The distance to the site's neighbours, maximum gap near the Fermi level and change in volume per atom of point defects in crystals that contain oxygen

The distance to the site's neighbours, maximum gap near the Fermi level and change in volume per atom of 17 point defects in crystals that contain oxygen were computed with PBEsol. Quantum ESPRESSO was used for all runs, and the table shows the results.

| crystal | crystal structure | defect | mean distance to neighbours (Å) | max. gap near the Fermi level (eV) | change in volume (%) |
|---|---|---|---|---|---|
| La2O3 | P-3m1 | 11.1% F, −1% biaxial strain in the (0001) plane | 2.8130 | 3.111 | 0.22 |
| ZnO | zinc blende | 25% Cl | 2.4593 | 0.382 | 18.83 |
| MgZnSi2O6 | R3 | Sb-doped, cell of 40 atoms | 2.3180 | 2.724 | 6.80 |
| ZrO2 | I4_1/amd | Y-doped, cell of 30 atoms | 2.2227 | 3.968 | 2.04 |
| ScInO3 | P6_3/mmc | Sn-doped, cell of 30 atoms | 2.1766 | 2.083 | 0.97 |
| NaScO2 | R-3m | 25% Hf, +4.5% biaxial strain in the (0001) plane | 2.1461 | 4.072 | 0.83 |
| HfSn3O8 | C222 | 4.17% N | 2.1149 | 1.069 | 0.60 |
| Li2MnO2 | P-3m1 | 25% N | 2.0703 | 0.511 | -1.99 |
| SrTiO3 | cubic perovskite | F-doped, cell of 40 atoms | 2.0564 | 1.948 | 0.52 |
| Al3InO6 | R3 | 16.7% N | 2.0180 | 2.399 | 2.27 |
| WO3 | P4/nmm | 25% Nb | 1.9696 | 1.052 | 1.82 |
| K3Ta3B2O12 | P-62m | Zn-doped, cell of 40 atoms | 1.8148 | 2.866 | 2.65 |
| ZnAl2O4 | spinel | 25% Si | 1.8112 | 2.954 | 1.75 |
| ZnBe3O4 | I-42m | Al-doped, +0.5% biaxial strain in the (001) plane, cell of 40 atoms | 1.7792 | 3.974 | 2.75 |
| SiCO4 | C222_1 | Al-doped, cell of 24 atoms | 1.7355 | 6.233 | 12.42 |
| SiO2 | C2 | N-doped, cell of 36 atoms | 1.6793 | 4.133 | 0.76 |
| NaH3SO5 | Cc | 10% N | 1.0456 | 3.409 | 1.09 |

The largest change in volume per atom belongs to ZnO with 25% Cl, at 18.83 %. The smallest belongs to Li2MnO2 with 25% N, at -1.99 %. The maximum gap near the Fermi level does not follow the change in volume per atom in any clear way here. The mean change in volume per atom is 7.53 % for the 4 crystals that contain zinc, and 1.86 % for the others.